The values in the table are the gap between filled and empty levels and maximum shift of a host atom of 8 point defects in crystals that contain tin, each calculated with PBE in VASP 6.6.1.

```
crystal,crystal structure,defect,gap between filled and empty levels (eV),max. shift of a host atom (Å)
Ge3SnO8,Cmmm,"H interstitial, cell of 25 atoms",0.00,0.292
SiGeSn,P3m1,"Ge vacancy (next to 3 Ge and 1 Si), cell of 35 atoms",0.00,0.363
GeSn2Te2S,P3m1,"Te-on-Ge antisite, cell of 24 atoms",0.00,0.507
Si7Sn,P-43m,"Si vacancy (next to 4 Si), cell of 31 atoms",0.00,0.528
Cu2ZnSnS4,I-4,"Sn vacancy, cell of 31 atoms",0.00,0.162
Ba2SnPbO6,C2/m,"O vacancy (5-fold site), cell of 29 atoms",0.09,0.266
Si3GeSn2N8,C2,"Ge-on-Sn antisite, cell of 28 atoms",1.60,0.165
HfSnO4,Cmmm,"Hf-on-Sn antisite, +1.6% biaxial strain in the (100) plane, cell of 24 atoms",2.22,0.010
```

The largest maximum shift of a host atom belonged to the Si vacancy in Si7Sn (0.528 Å), the smallest to the Hf-on-Sn antisite in HfSnO4 (0.010 Å). Crystals with a larger gap between filled and empty levels mostly had a smaller maximum shift of a host atom. Not every pair followed this tendency. The O vacancy in Ba2SnPbO6 had the larger gap between filled and empty levels (0.09 eV against 0.00 eV for the Sn vacancy in Cu2ZnSnS4), yet its maximum shift of a host atom was larger: 0.266 Å against 0.162 Å. For the 3 crystals that contain oxygen, the average maximum shift of a host atom was 0.189 Å. The remaining crystals averaged 0.345 Å.